This table holds mean nearest-neighbour distance and surface energy of 15 films with (100) faces, all worked out by calculation in MACE 0.3.16 with MACE-MPA-0.

<table>
<tr><th>crystal</th><th>crystal structure</th><th>film</th><th>mean nearest-neighbour distance (Å)</th><th>surface energy (J/m²)</th></tr>
<tr><td>IrRu2(100)</td><td>Immm</td><td>9.5 Å</td><td>2.620</td><td>2.97</td></tr>
<tr><td>TaV(100)</td><td>Cmmm</td><td>8.0 Å</td><td>2.617</td><td>2.52</td></tr>
<tr><td>Ni3Pd2(100)</td><td>C2/m</td><td>11.2 Å</td><td>2.522</td><td>1.98</td></tr>
<tr><td>Zr3Ga2(100)</td><td>P4/mbm</td><td>3.6 Å</td><td>2.844</td><td>1.84</td></tr>
<tr><td>Ni3Sn(100)</td><td>Pmmn</td><td>8.4 Å</td><td>2.573</td><td>1.54</td></tr>
<tr><td>CuAu2Pt3(100)</td><td>C2/m</td><td>17.0 Å</td><td>2.704</td><td>1.46</td></tr>
<tr><td>HfO2(100)</td><td>P4_2/nmc</td><td>8.9 Å</td><td>2.070</td><td>1.41</td></tr>
<tr><td>NiPtSiGe(100)</td><td>Pmn2_1</td><td>5.2 Å</td><td>2.355</td><td>1.36</td></tr>
<tr><td>B3P2N(100)</td><td>Imm2</td><td>7.5 Å</td><td>1.690</td><td>1.13</td></tr>
<tr><td>MgZnCdO3(100)</td><td>Imm2</td><td>10.0 Å</td><td>2.000</td><td>0.95</td></tr>
<tr><td>CaLi2SiO4(100)</td><td>I-42m</td><td>5.0 Å</td><td>1.802</td><td>0.94</td></tr>
<tr><td>YTaO4(100)</td><td>P2_1</td><td>15.3 Å</td><td>2.023</td><td>0.94</td></tr>
<tr><td>Mg3ZnO4(100)</td><td>I4/mmm</td><td>6.4 Å</td><td>2.116</td><td>0.78</td></tr>
<tr><td>HfGeO4(100)</td><td>Cmmm</td><td>6.5 Å</td><td>1.901</td><td>0.51</td></tr>
<tr><td>Bi2Se2O(100)</td><td>P4/nmm</td><td>4.0 Å</td><td>2.497</td><td>0.22</td></tr>
</table>

The tendency is for the mean nearest-neighbour distance to be larger in crystals whose surface energy is higher. Not every pair follows the tendency. B3P2N(100) has a higher surface energy than Bi2Se2O(100) (1.13 J/m² and 0.22 J/m²), but its mean nearest-neighbour distance is smaller (1.690 Å and 2.497 Å). Ni3Pd2(100) is another exception. It has the higher surface energy (1.98 J/m² against 1.46 J/m² for CuAu2Pt3(100)), yet its mean nearest-neighbour distance is smaller, at 2.522 Å against 2.704 Å. The lowest surface energy is that of Bi2Se2O(100), 0.22 J/m². The highest is that of IrRu2(100), 2.97 J/m².